Calculated outward shift of the neighbours and maximum shift of a host atom of point defects in crystals that contain antimony

Listed here are 14 point defects in crystals that contain antimony together with their outward shift of the neighbours and maximum shift of a host atom, each value having been calculated at the PET-OMat-S level in UPET 0.3.1.

| crystal | crystal structure | defect | mean outward shift of neighbours (Å) | max. shift of a host atom (Å) |
|---|---|---|---|---|
| In2Ni6BiSb | Pmm2 | In vacancy (site 1 of 2), cell of 29 atoms | 0.114 | 0.684 |
| AlInSbP | P3m1 | Al-on-P antisite, cell of 36 atoms | 0.099 | 0.242 |
| ScPdSb | Imm2 | Sb-on-Sc antisite, +0.75% biaxial strain in the (110) plane, cell of 24 atoms | 0.025 | 0.072 |
| Nb3Sb | Pm-3n | Nb vacancy, cell of 31 atoms | -0.004 | 0.084 |
| BaCd2Sb2 | P-3m1 | Cd vacancy, cell of 29 atoms | -0.016 | 0.121 |
| InSb | Cmcm | Sb-on-In antisite (site 1 of 2), cell of 24 atoms | -0.017 | 0.218 |
| CaCuSb | P6_3/mmc | Ca vacancy, cell of 23 atoms | -0.025 | 0.153 |
| InSbSe3 | – | Se-on-Sb antisite, sheet, cell of 20 atoms | -0.030 | 0.257 |
| Sb2S3 | – | Sb-on-S antisite (2-fold site), sheet, cell of 30 atoms | -0.053 | 0.175 |
| Bi3SbTe6 | – | Sb-on-Bi antisite (site 3 of 3), sheet, cell of 20 atoms | -0.056 | 0.082 |
| In3Sb2P | Imm2 | P vacancy, cell of 29 atoms | -0.091 | 0.540 |
| Na3Sb | P6_3/mmc | Na vacancy (11-fold site), cell of 23 atoms | -0.115 | 0.318 |
| AlIn2Sb3 | I-4m2 | Al-on-In antisite, cell of 30 atoms | -0.132 | 0.137 |
| In3Sb2As | P3m1 | Sb vacancy (site 1 of 2), cell of 23 atoms | -0.207 | 0.377 |

Of all the entries, the In vacancy in In2Ni6BiSb shows the largest maximum shift of a host atom (0.684 Å) and the Sb-on-Sc antisite in ScPdSb the smallest (0.072 Å). The maximum shift of a host atom and the outward shift of the neighbours show no evident connection across these crystals. For the 7 crystals that contain indium, the maximum shift of a host atom averages 0.351 Å. The other crystals have a mean value of 0.144 Å.